# Table of band gaps for crystals of space group Cm

Calculated values (PBE, GPAW 26.7.0) of the band gaps for 11 crystals of space group Cm follow. Structures had been relaxed with PBEsol before these calculations. The mean atomic mass column follows directly from each formula.

| crystal | band gap (eV) | mean atomic mass (u) |
|---|---|---|
| Zn2Cd3Se2S3 | 1.1 | 72.21 |
| BaSr3Hg2Bi4 | 0.0 | 163.73 |
| Na2IBrO6 | 3.8 | 34.88 |
| GaIn4As2P3 | 0.0 | 77.18 |
| AlInO3 | 2.1 | 37.96 |
| Mg2ZnHgS4 | 1.6 | 55.35 |
| Mg2ZnHgTe4 | 1.0 | 103.12 |
| ZrNb3C2 | 0.0 | 65.66 |
| Mg2ZnHgSe4 | 1.0 | 78.81 |
| TaW2Mo2 | 0.0 | 148.11 |
| In6AsP5 | 0.5 | 76.56 |

On the whole, as band gap rises, mean atomic mass falls, with some departures. Compare Mg2ZnHgTe4 with ZrNb3C2: band gap 1.0 eV against 0.0 eV, mean atomic mass 103.12 u against 65.66 u. The band gap of Mg2ZnHgTe4 is larger, yet its mean atomic mass is higher.

Measured band gaps are usually larger than those calculated with PBE. Whether each of these crystals can be made is not shown by such calculations. Some of them exist only on paper.